**Comparison of crystals of space group Pmmm by calculated density of states near the Fermi level and formation energy**

The table reports density of states near the Fermi level and formation energy for 10 crystals of space group Pmmm. These values were not measured but calculated, with SCAN in VASP.

| crystal | DOS within 0.2 eV of the Fermi level (states/eV per atom) | formation energy (eV/atom) |
|---|---|---|
| TaVSi2 | 0.6 | -0.23 |
| HfVSi2 | 0.6 | -0.31 |
| Hf2TiRuN4 | 0.5 | -1.38 |
| TiVSi2 | 0.6 | -0.41 |
| TiMoSi2 | 0.4 | -0.33 |
| VWSi2 | 0.6 | -0.06 |
| Pd2Pt2SiGe | 0.3 | -0.67 |
| Pd2Pt2GeSn | 0.3 | -0.49 |
| VMoSi2 | 0.6 | -0.18 |
| TiNbSi2 | 0.5 | -0.45 |

In most cases, the density of states near the Fermi level is higher where the formation energy is higher. An exception to this tendency is provided by Pd2Pt2GeSn and Hf2TiRuN4: Pd2Pt2GeSn has the higher formation energy of the two (-0.49 eV/atom against -1.38 eV/atom), yet its density of states near the Fermi level (0.3 states/eV per atom) is lower than that of Hf2TiRuN4 (0.5 states/eV per atom). The formation energy is highest for VWSi2 (-0.06 eV/atom) and lowest for Hf2TiRuN4 (-1.38 eV/atom).